We calculate minimum direct gap and effective hole mass for 9 crystals that contain germanium with r2SCAN, using the unnamed code, and list them below. All structures were relaxed with rVV10 before these calculations. Unlike the other values, the mean atomic mass follows directly from the formula.

| crystal | structure | minimum direct gap (eV) | mean atomic mass (u) | hole mass (mₑ) |
|---|---|---|---|---|
| GeSn3O4 | P4mm | 1.940 | 61.6 | 1.326 |
| In2Ge2O5 | P-3m1 | 0.633 | 50.5 | 1.209 |
| Ga2Ge2O5 | P-3m1 | 1.106 | 40.5 | 1.074 |
| ZnGeO2 | P4/nmm | 2.406 | 42.5 | 0.941 |
| HfTi2Ge3O9 | P4mm | 2.890 | 42.4 | 0.741 |
| GeBiSb3S7 | P3m1 | 0.628 | 72.6 | 0.380 |
| YGe2SbTe5 | P3m1 | 0.571 | 110.4 | 0.158 |
| GeBi2Te2Se2 | R3m | 0.325 | 129.1 | 0.157 |
| Ge2BiSbTe5 | P3m1 | 0.545 | 123.8 | 0.075 |

As a rule, where the minimum direct gap is larger, the mean atomic mass is lower. Compare ZnGeO2 with Ga2Ge2O5: the minimum direct gap of ZnGeO2 is larger at 2.406 eV (against 1.106 eV), but its mean atomic mass of 42.5 u is higher than the 40.5 u of Ga2Ge2O5.

The minimum direct gap is largest for HfTi2Ge3O9, at 2.890 eV, and smallest for GeBi2Te2Se2, at 0.325 eV. Of the crystals listed, 5 contain oxygen. Their mean minimum direct gap is 1.795 eV, that of the others 0.517 eV.